The outward shift of the neighbours, maximum shift of a host atom, gap between filled and empty levels and defect formation energy of point defects in crystals that contain oxygen

The table below lists the outward shift of the neighbours, maximum shift of a host atom, gap between filled and empty levels and defect formation energy of 13 point defects in crystals that contain oxygen, all calculated with r2SCAN+D3(BJ) in VASP 6.6.1.

```
crystal    crystal structure                                             defect  mean outward shift of neighbours (Å)  max. shift of a host atom (Å)  gap between filled and empty levels (eV)  defect formation energy (eV)
MgSn3O4                 Pmm2  Mg-on-Sn antisite (site 2 of 2), cell of 32 atoms                                  0.01                          0.303                                     0.977                         −2.17
AgNO2                   Imm2                        N vacancy, cell of 31 atoms                                 −0.58                          0.920                                     0.569                          1.25
Hg2SO4                  P2/c                       Hg vacancy, cell of 27 atoms                                 −0.06                          0.594                                     2.024                          2.39
HgO                   P3_121                       Hg vacancy, cell of 23 atoms                                  0.54                          0.798                                     0.282                          2.54
Mg2H2O3                P-3m1                        H vacancy, cell of 27 atoms                                  0.08                          0.297                                     0.650                          2.79
CdH2O2                 P-3m1                        H vacancy, cell of 29 atoms                                 −0.02                          0.200                                     0.753                          2.82
As3H5O10                 P-1          H vacancy (site 1 of 3), cell of 35 atoms                                  0.08                          0.308                                     1.014                          3.21
ZnCdH4O4                P2/m          O vacancy (3-fold site), cell of 29 atoms                                 −0.90                          1.001                                     3.351                          3.41
BiC2O3                  C2/m          O vacancy (1-fold site), cell of 35 atoms                                 −0.27                          0.586                                     1.856                          3.96
BiClO                 P4/nmm                        O vacancy, cell of 23 atoms                                 −0.03                          0.292                                     2.078                          4.24
BaP2H4O4                Ccce                        O vacancy, cell of 43 atoms                                 −0.22                          0.228                                     3.989                          4.57
Bi2SeO5                 Aem2                       Se vacancy, cell of 31 atoms                                  0.52                          1.169                                     1.045                          6.48
Al2CdSnO6              P-3m1         O vacancy (next to 3 Al), cell of 29 atoms                                 −0.04                          0.338                                     0.141                          7.02
```

For these crystals, the outward shift of the neighbours and the maximum shift of a host atom appear to vary independently of each other. The maximum shift of a host atom ranges from 0.200 Å for the H vacancy in CdH2O2 up to 1.169 Å for the Se vacancy in Bi2SeO5.